The shear modulus and product of resistivity and mean free path listed here for 9 crystals with the fcc structure are calculated values. We obtained them with AM05 in VASP.

| crystal | shear modulus (GPa) | resistivity × mean free path (×10⁻¹⁶ Ω m²) |
|---|---|---|
| Ir | 250.61 | 3.7 |
| Rh | 180.35 | 3.2 |
| Ni | 109.28 | 3.8 |
| Ti | 38.33 | 5.3 |
| Al | 38.29 | 5.0 |
| Ag | 35.36 | 8.3 |
| Au | 24.78 | 8.3 |
| Ca | 8.49 | 12.1 |
| K | 1.24 | 22.5 |

K has the largest product of resistivity and mean free path in the table, at 22.5 ×10⁻¹⁶ Ω m². The smallest product of resistivity and mean free path belongs to Rh, at 3.2 ×10⁻¹⁶ Ω m². Across the table, a higher shear modulus tends to go with a smaller product of resistivity and mean free path. Ir and Rh are an example where the tendency fails: the shear modulus of Ir is higher (250.61 GPa against 180.35 GPa), and still its product of resistivity and mean free path, 3.7 ×10⁻¹⁶ Ω m², is larger than the 3.2 ×10⁻¹⁶ Ω m² found for Rh.